## Table of work function, surface energy and mean nearest-neighbour distance, films with (110) faces

For 15 films with (110) faces I calculated work function, surface energy and mean nearest-neighbour distance with PBE. The runs were done in GPAW 26.7.0, and the results are in the table.

| crystal | crystal structure | film | work function (eV) | surface energy (J/m²) | mean nearest-neighbour distance (Å) |
|---|---|---|---|---|---|
| K(110) | bcc | 7.5 Å | 2.4 | 0.103 | 4.54 |
| ScAg(110) | CsCl type | 14.6 Å | 3.6 | 1.124 | 2.91 |
| NbBi(110) | I4_1md | 8.2 Å | 3.8 | 0.750 | 2.69 |
| GePb(110) | zinc blende | 11.4 Å | 4.3 | 0.506 | 2.78 |
| Ga2Au(110) | antifluorite | 4.4 Å | 4.3 | 0.656 | 2.68 |
| TiTaRu2(110) | P4/mmm | 8.8 Å | 4.6 | 2.250 | 2.64 |
| TiRu(110) | CsCl type | 6.5 Å | 4.6 | 2.538 | 2.62 |
| Pd(110) | fcc | 4.2 Å | 4.6 | 1.615 | 2.68 |
| Si(110) | I4_1/amd | 8.5 Å | 4.6 | 1.139 | 2.44 |
| ZnNi2Cu(110) | Heusler | 8.1 Å | 4.7 | 1.603 | 2.46 |
| AlRh(110) | CsCl type | 6.4 Å | 4.8 | 1.810 | 2.57 |
| AlGaCo2(110) | P4/mmm | 6.1 Å | 4.8 | 1.812 | 2.45 |
| VWSi4(110) | C2/m | 5.9 Å | 4.9 | 2.199 | 2.51 |
| GaIr(110) | CsCl type | 4.3 Å | 4.9 | 1.541 | 2.66 |
| NiPtSi(110) | half-Heusler | 7.8 Å | 5.0 | 1.470 | 2.37 |

Work function and mean nearest-neighbour distance run against each other here: a larger work function mostly comes with a smaller mean nearest-neighbour distance. GaIr(110) and Si(110) do not fit the tendency. The work function of GaIr(110) is larger (4.9 eV against 4.6 eV), while its mean nearest-neighbour distance is larger (2.66 Å against 2.44 Å). The largest work function in the table belongs to NiPtSi(110) (5.0 eV), the smallest to K(110) (2.4 eV).